**Calculated maximum gap near the Fermi level and change in volume per atom for point defects in crystals that contain sulfur**

The table below lists maximum gap near the Fermi level and change in volume per atom for 9 point defects in crystals that contain sulfur, all calculated with PBEsol in VASP 6.6.1.

| crystal | crystal structure | defect | max. gap near the Fermi level (eV) | change in volume (%) |
|---|---|---|---|---|
| PtS | P4_2/mmc | 25% P | 0.6 | 0.0 |
| AlAgS2 | P3m1 | Pb-doped, cell of 36 atoms | 1.3 | 2.8 |
| KCSN | Pbcm | 25% Ca | 3.0 | -7.8 |
| CdS | zinc blende | Ga-doped, cell of 32 atoms | 0.9 | -0.3 |
| Mg3TeSeS | P3m1 | Cd-doped, cell of 24 atoms | 1.2 | 0.6 |
| AlInS3 | R-3 | Sn-doped, cell of 30 atoms | 0.9 | 3.0 |
| SnPb3S4 | Cmmm | Al-doped, cell of 32 atoms | 0.4 | -0.6 |
| KS | P-62m | P-doped, cell of 36 atoms | 0.8 | 0.7 |
| Cd5Se2S3 | R3m | 11.1% Cl | 0.4 | 1.9 |

For change in volume per atom, the range runs from -7.8 % for KCSN with 25% Ca up to 3.0 % for Sn-doped AlInS3. There is no obvious pattern connecting maximum gap near the Fermi level with change in volume per atom in the table.